Computed values of mean nearest-neighbour distance and surface energy for films with (001) faces

The following table gives the calculated mean nearest-neighbour distance and surface energy of 13 films with (001) faces. The calculations were carried out with SevenNet-l3i5 in SevenNet 0.13.0.

| crystal | crystal structure | film | mean nearest-neighbour distance (Å) | surface energy (J/m²) |
|---|---|---|---|---|
| GaInBi2(001) | P4_2/nmc | 4.9 Å | 2.9681 | 0.10 |
| K3BrCl2(001) | Immm | 20.7 Å | 3.1803 | 0.26 |
| Sr2NF(001) | Fd-3m | 10.6 Å | 2.5826 | 0.41 |
| CuAuSn2(001) | Pnnm | 4.3 Å | 2.6634 | 0.55 |
| LuN(001) | rock salt | 4.7 Å | 2.2548 | 1.10 |
| Al4GeO8(001) | C2/m | 22.8 Å | 1.8051 | 1.37 |
| HfN(001) | rock salt | 13.6 Å | 2.2091 | 1.40 |
| NiSi(001) | Pnma | 11.3 Å | 2.2878 | 1.69 |
| AlCo(001) | P2_13 | 4.6 Å | 2.3488 | 1.78 |
| SiO2(001) | P4_12_12 | 8.8 Å | 1.5973 | 1.91 |
| TiSi(001) | Pnma | 5.0 Å | 2.4764 | 2.22 |
| MgO(001) | Pm-3n | 3.8 Å | 1.9418 | 2.26 |
| FeB(001) | Pnma | 5.9 Å | 1.8980 | 2.66 |

The highest surface energy in the table is found for FeB(001) (2.66 J/m²), and the lowest surface energy for GaInBi2(001) (0.10 J/m²). As a rule, though not without exceptions, the crystals with the larger mean nearest-neighbour distances are those with the lower surface energies. Comparison of TiSi(001) with Al4GeO8(001) shows a departure from this pattern. The mean nearest-neighbour distance of TiSi(001) is larger (2.4764 Å compared with 1.8051 Å), whereas its surface energy is higher (2.22 J/m² compared with 1.37 J/m²).